# Crystals of three elements: formation energy and mean nearest-neighbour distance

Below are 9 crystals of three elements with their formation energy and mean nearest-neighbour distance. I computed every value in UPET at the PET-OMat-S level.

| crystal | structure | formation energy (eV/atom) | mean nearest-neighbour distance (Å) |
|---|---|---|---|
| AlMo4S8 | F-43m | -0.88 | 2.32 |
| HfCoSi4 | Amm2 | -0.27 | 2.46 |
| Si2Ge3Sn | P3m1 | 0.09 | 2.47 |
| FeCo6Sb | P4/mmm | 0.06 | 2.49 |
| VCo2Ge | Heusler | -0.24 | 2.50 |
| ZnCr2Se4 | spinel | -0.60 | 2.50 |
| SrScSi4 | I-4m2 | -0.29 | 2.55 |
| KCo2Hg9 | P6/mmm | 0.14 | 2.85 |
| Pb3Se2S | I4/mmm | -0.55 | 3.04 |

The mean nearest-neighbour distance is largest for Pb3Se2S, at 3.04 Å, and smallest for AlMo4S8, at 2.32 Å. The formation energy and the mean nearest-neighbour distance appear unrelated in this set of crystals.